### Maximum gap near the Fermi level, outward shift of the neighbours and maximum shift of a host atom in a set of point defects in crystals that contain oxygen

We calculated the maximum gap near the Fermi level, outward shift of the neighbours and maximum shift of a host atom of 14 point defects in crystals that contain oxygen with PBEsol in the unnamed plane-wave code, and the table collects the results.

| crystal | crystal structure | defect | max. gap near the Fermi level (eV) | mean outward shift of neighbours (Å) | max. shift of a host atom (Å) |
|---|---|---|---|---|---|
| SiO2 | P4_12_12 | O vacancy, cell of 23 atoms | 5.57 | -0.3 | 0.9 |
| Si2N2O | Cmc2_1 | O vacancy, cell of 39 atoms | 4.35 | -0.2 | 0.3 |
| NaCu7O4 | C2/m | O vacancy (3-fold site), cell of 23 atoms | 0.88 | -0.2 | 0.7 |
| LaYNb2O8 | C2 | O vacancy (site 3 of 4), cell of 23 atoms | 2.68 | -0.1 | 0.3 |
| SiGe2SnO8 | P1 | Si-on-Ge antisite (site 1 of 2), cell of 36 atoms | 3.41 | -0.1 | 0.2 |
| CaFeP2O7 | P-1 | O vacancy (site 7 of 7), cell of 43 atoms | 0.41 | -0.1 | 0.1 |
| GaIn3O6 | R3 | Ga-on-In antisite (site 1 of 3), cell of 40 atoms | 1.29 | -0.1 | 0.2 |
| SnO2 | P4_2/mnm | O vacancy, cell of 23 atoms | 1.07 | -0.1 | 0.1 |
| Ti2MnCdO6 | Pc | O vacancy (site 3 of 6), cell of 39 atoms | 0.31 | 0.0 | 0.5 |
| Mg5Zn2O7 | C2/m | O vacancy (next to 5 Mg and 1 Zn), cell of 55 atoms | 2.09 | 0.0 | 0.4 |
| Zr2HfTiO8 | C222 | O vacancy (next to 1 Ti and 2 Zr), cell of 35 atoms | 2.64 | 0.0 | 0.1 |
| ZrHfO4 | P-42_1m | Hf-on-Zr antisite, cell of 24 atoms | 3.76 | 0.0 | 0.0 |
| Ta2NbVO10 | Pm | Nb-on-Ta antisite (site 1 of 2), cell of 28 atoms | 1.61 | 0.0 | 0.0 |
| Ba2LaNbO6 | I4/m | La vacancy, cell of 39 atoms | 2.81 | 0.0 | 0.6 |

Of all entries, the O vacancy in SiO2 has the largest maximum gap near the Fermi level (5.57 eV) and the O vacancy in Ti2MnCdO6 has the smallest (0.31 eV). No clear link between outward shift of the neighbours and maximum gap near the Fermi level can be seen in these values. A mean maximum gap near the Fermi level of 4.44 eV holds for the 3 crystals that contain silicon, against 1.78 eV for the rest.